Below are the density and volume per atom of 12 crystals of space group P4/mmm. These were computed, not measured. We used PET-OMAD-S as run in UPET.

```json
[
  {"crystal": "AlRu2Si", "density (g/cm³)": 8.49, "volume per atom (Å³)": 12.58},
  {"crystal": "W2TeO9", "density (g/cm³)": 6.25, "volume per atom (Å³)": 14.16},
  {"crystal": "Ti2CdSi", "density (g/cm³)": 6.16, "volume per atom (Å³)": 15.93},
  {"crystal": "HfTi3", "density (g/cm³)": 7.47, "volume per atom (Å³)": 17.89},
  {"crystal": "CuAgBr2", "density (g/cm³)": 6.59, "volume per atom (Å³)": 20.85},
  {"crystal": "MgSnTeSe", "density (g/cm³)": 5.58, "volume per atom (Å³)": 26.02},
  {"crystal": "KLaHf2Se6", "density (g/cm³)": 6.12, "volume per atom (Å³)": 27.36},
  {"crystal": "Cs2AuSbCl6", "density (g/cm³)": 4.37, "volume per atom (Å³)": 30.32},
  {"crystal": "SrCaTe2", "density (g/cm³)": 4.71, "volume per atom (Å³)": 33.74},
  {"crystal": "SrLa", "density (g/cm³)": 4.55, "volume per atom (Å³)": 41.32},
  {"crystal": "Cs3I2Br", "density (g/cm³)": 4.71, "volume per atom (Å³)": 43.00},
  {"crystal": "CsNaI2", "density (g/cm³)": 3.62, "volume per atom (Å³)": 46.98}
]
```

The density ranged from 3.62 g/cm³ for CsNaI2 to 8.49 g/cm³ for AlRu2Si. A higher density generally went with a smaller volume per atom. This was a tendency, not a strict rule. An exception appeared with Cs3I2Br. Its density of 4.71 g/cm³ exceeded the 4.37 g/cm³ of Cs2AuSbCl6. Its volume per atom of 43.00 Å³ was nonetheless larger than that of Cs2AuSbCl6, which was 30.32 Å³. The atoms of Cs3I2Br took up more room than those of Cs2AuSbCl6. Still, Cs3I2Br was denser. The reason was mass. The mean atomic mass was 122 u for Cs3I2Br and 80 u for Cs2AuSbCl6. Dividing mass by volume per atom put Cs3I2Br ahead. Another case went against the trend. We compared HfTi3 with W2TeO9. The density was higher for HfTi3 (7.47 g/cm³ against 6.25 g/cm³). The volume per atom of HfTi3 was larger than that of W2TeO9, though (17.89 Å³ against 14.16 Å³). The mean atomic mass of HfTi3 was 81 u. For W2TeO9 it was 53 u. That difference explained the result. HfTi3 had the larger volume per atom but was still the denser of the two, because density is mass per atom over volume per atom.